Listed below are 14 films that contain silicon together with their band gap, electron affinity and ionisation energy. Each value is the result of a PBE calculation performed in CP2K. The geometries were taken from an earlier relaxation carried out with PBEsol.

| crystal | crystal structure | film | band gap (eV) | electron affinity (eV) | ionisation energy (eV) |
|---|---|---|---|---|---|
| ZrSiO4(001) | – | 13 Å, O at the surface | 4.1 | 3.462 | 7.546 |
| SiO2(001) | rutile | 4.0 Å | 2.0 | 5.058 | 7.024 |
| Y2Si2O7(110) | C2/m | 5.4 Å | 3.8 | 2.320 | 6.114 |
| ZnSiN2(11-20) | R3m | 9.2 Å | 1.3 | 4.180 | 5.453 |
| HfSiO4(110) | F-43m | 11.7 Å | 0.9 | 4.583 | 5.435 |
| Zn2SiO4(010) | Pbam | 4.7 Å | 1.8 | 3.435 | 5.202 |
| SiGe(010) | Ama2 | 11.1 Å, H-capped | 1.1 | 3.683 | 4.829 |
| SiGe2Sn(11-20) | R3m | 6.2 Å, H-capped | 1.4 | 3.389 | 4.766 |
| SiGeSn(100) | Ima2 | 6.2 Å, H-capped | 1.2 | 3.409 | 4.650 |
| SiGe4Sn(010) | Imm2 | 6.2 Å, H-capped | 1.0 | 3.475 | 4.478 |
| Si2Ge5C(11-20) | P3m1 | 9.4 Å | 0.2 | 4.307 | 4.478 |
| TiSiC2(11-20) | P6_3mc | 7.9 Å | 0.9 | 3.244 | 4.166 |
| HfSiC2(11-20) | P3m1 | 6.6 Å | 1.2 | 2.831 | 4.003 |
| BaAlSiH(11-20) | P3m1 | 10.8 Å | 0.5 | 3.347 | 3.797 |

A higher ionisation energy mostly goes together with a larger band gap in this table. Not every pair follows the trend, however. HfSiO4(110) has a higher ionisation energy than SiGeSn(100), with 5.435 eV compared with 4.650 eV, but its band gap of 0.9 eV is smaller than the 1.2 eV of SiGeSn(100).

The tendency likewise fails for SiGe4Sn(010) relative to HfSiC2(11-20). With values of 4.478 eV and 4.003 eV, the ionisation energy of SiGe4Sn(010) is higher, whereas its band gap (1.0 eV) is smaller than that of HfSiC2(11-20) (1.2 eV). Averaged over the 5 crystals that contain oxygen, the band gap is 2.5 eV. For the others, the average is 1.0 eV. The largest band gap in the table belongs to ZrSiO4(001) (4.1 eV), the smallest to Si2Ge5C(11-20) (0.2 eV).